The outward shift of the neighbours, maximum shift of a host atom, maximum atomic spin moment and maximum gap near the Fermi level of point defects in crystals that contain scandium from calculation

Below are the outward shift of the neighbours, maximum shift of a host atom, maximum atomic spin moment and maximum gap near the Fermi level of 11 point defects in crystals that contain scandium, obtained from r2SCAN calculations in the unnamed code.

| crystal | crystal structure | defect | mean outward shift of neighbours (Å) | max. shift of a host atom (Å) | max. spin moment of an atom (μB) | max. gap near the Fermi level (eV) |
|---|---|---|---|---|---|---|
| ScNiSb | half-Heusler | Sb vacancy, cell of 47 atoms | 0.1 | 0.130 | 0.054 | 0.22 |
| ScInN2 | Cm | Sc vacancy (site 2 of 3), cell of 35 atoms | 0.2 | 0.300 | 0.617 | 0.79 |
| Sc3Ga2InN6 | Cm | Sc vacancy (site 2 of 3), cell of 23 atoms | 0.1 | 0.212 | 0.529 | 1.40 |
| ScAlInN3 | P-3m1 | Sc vacancy, cell of 47 atoms | 0.1 | 0.123 | 0.445 | 1.49 |
| ScInCdO4 | R3m | Cd vacancy, cell of 48 atoms | 0.0 | 0.104 | 0.496 | 1.54 |
| ScAlCu2O4 | P-3m1 | Sc vacancy, cell of 31 atoms | 0.1 | 0.172 | 0.237 | 1.75 |
| SrSc2O4 | Cmcm | Sc vacancy, cell of 41 atoms | 0.2 | 0.333 | 0.804 | 2.50 |
| ScHfTaO6 | P4_2nm | Ta vacancy, cell of 35 atoms | 0.3 | 0.853 | 1.099 | 2.53 |
| ScInO3 | P6_3/mmc | In vacancy, cell of 29 atoms | 1.3 | 1.287 | 0.269 | 2.90 |
| YScSi2O7 | C2 | Si vacancy, cell of 32 atoms | 0.2 | 0.701 | 1.016 | 3.41 |
| Y2Sc4O9 | R3 | Y vacancy (7-fold site), cell of 59 atoms | 0.2 | 0.709 | 0.653 | 3.60 |

Crystals with a larger outward shift of the neighbours tend to have a larger maximum shift of a host atom as well.